### Calculated density, band gap and lattice parameter a of crystals of space group P-4m2 that contain tin

The following table contains calculated values of the density, band gap and lattice parameter a for 12 crystals of space group P-4m2 that contain tin. The calculations were carried out in GPAW 26.7.0 with WC.

| crystal | density (g/cm³) | band gap (eV) | a (Å) |
|---|---|---|---|
| HfSnO4 | 8.913 | 1.865 | 3.5637 |
| SnSiO4 | 5.553 | 1.460 | 3.2272 |
| HfSn3O8 | 8.133 | 1.390 | 3.5585 |
| GeSnC2 | 6.445 | 1.259 | 3.3897 |
| SiGeSn2C4 | 5.996 | 1.159 | 3.3473 |
| SiSnC2 | 5.503 | 1.066 | 3.3050 |
| GeSnO4 | 6.666 | 0.729 | 3.3893 |
| CdSnSe2 | 4.995 | 0.192 | 4.4344 |
| Si7Sn | 3.028 | 0.190 | 3.9324 |
| SiGe2Sn | 4.901 | 0.000 | 4.1213 |
| GeSnPb2 | 7.266 | 0.000 | 4.6044 |
| Ge3Sn | 5.428 | 0.000 | 4.1707 |

The lattice parameter a ranges from 3.2272 Å for SnSiO4 to 4.6044 Å for GeSnPb2. Crystals with a larger lattice parameter a mostly have a smaller band gap. An exception is found in HfSnO4 and SiSnC2: HfSnO4 has the larger lattice parameter a of the two (3.5637 Å against 3.3050 Å), yet its band gap is larger than that of SiSnC2 (1.865 eV against 1.066 eV). The mean lattice parameter a is 3.3473 Å among the 3 crystals that contain carbon and 3.8891 Å among those that do not.